Values of density and volume per atom in a set of crystals of space group I4/mmm

For 8 crystals of space group I4/mmm, the density and volume per atom were calculated with SevenNet-0 using SevenNet, and the results are collected below.

```
crystal,density (g/cm³),volume per atom (Å³)
Hf2Ti3N5,9.0,10.539
BaO2,5.4,17.380
SrCo2Ge2,6.5,18.007
EuIr2Ge2,12.0,18.883
Zn2Ge2Pb,7.7,20.961
Zr4As4C,4.6,26.937
La2TeS2,5.1,30.608
CsRb3Br2Cl2,3.1,42.050
```

Values of density range from 3.1 g/cm³ for CsRb3Br2Cl2 to 12.0 g/cm³ for EuIr2Ge2. Across the table, a higher density generally occurs with a smaller volume per atom.

Exceptions exist. One is EuIr2Ge2, whose density of 12.0 g/cm³ is higher than the 5.4 g/cm³ of BaO2, while its volume per atom of 18.883 Å³ is larger than the 17.380 Å³ of BaO2. EuIr2Ge2 is denser than BaO2 even though its volume per atom is larger. The reason is that its atoms are heavier on average, with a mean atomic mass of 136 u against 56 u. Averaged over the 3 crystals that contain germanium, the density is 8.7 g/cm³, against 5.4 g/cm³ for the rest.